# Change in volume per atom and distance to the site's neighbours of point defects in crystals that contain germanium

The following table contains calculated values of the change in volume per atom and distance to the site's neighbours for 16 point defects in crystals that contain germanium. The calculations were carried out in tblite with GFN1-xTB.

```
crystal	crystal structure	defect	change in volume (%)	mean distance to neighbours (Å)
Si2Ge3Sn	C222	B-doped, cell of 24 atoms	-3.66	2.19
Si2GeSn	Pmm2	12.5% B, +1.5% biaxial strain in the (001) plane	-3.47	2.19
SiGe4Sn	P3m1	P-doped, cell of 24 atoms	-2.21	2.47
Ge11Sn	P3m1	B-doped, cell of 48 atoms	-2.09	2.26
Ge	diamond	6.25% P	-0.98	2.53
Si4Ge7Sn	Cm	12.5% P	-0.50	2.50
Si4Ge3Sn	Cm	Sb-doped, cell of 32 atoms	-0.20	2.64
SiGe7	P3m1	Al-doped, cell of 32 atoms	0.30	2.50
SiGe	P-6m2	Al-doped, cell of 72 atoms	0.40	2.48
Si5Ge3C2	R3m	In-doped, cell of 30 atoms	0.46	2.66
SiGe4	R3m	Ga-doped, cell of 30 atoms	0.46	2.55
Si2Ge2Sn	R3m	As-doped, cell of 30 atoms	0.51	2.63
SiGeSn2	R3m	Bi-doped, cell of 28 atoms	0.85	2.68
SiGeSn	P-3m1	Ga-doped, cell of 24 atoms	1.05	2.55
Si7Ge5	Cm	Ga-doped, cell of 24 atoms	1.06	2.50
Si5Ge4Sn	Imm2	20% Ga	3.96	2.57
```

Crystals with a larger change in volume per atom mostly have a larger distance to the site's neighbours as well. An exception is found in Ga-doped Si7Ge5 and Sb-doped Si4Ge3Sn: Ga-doped Si7Ge5 has the larger change in volume per atom of the two (1.06 % against −0.20 %), yet its distance to the site's neighbours is smaller than that of Sb-doped Si4Ge3Sn (2.50 Å against 2.64 Å).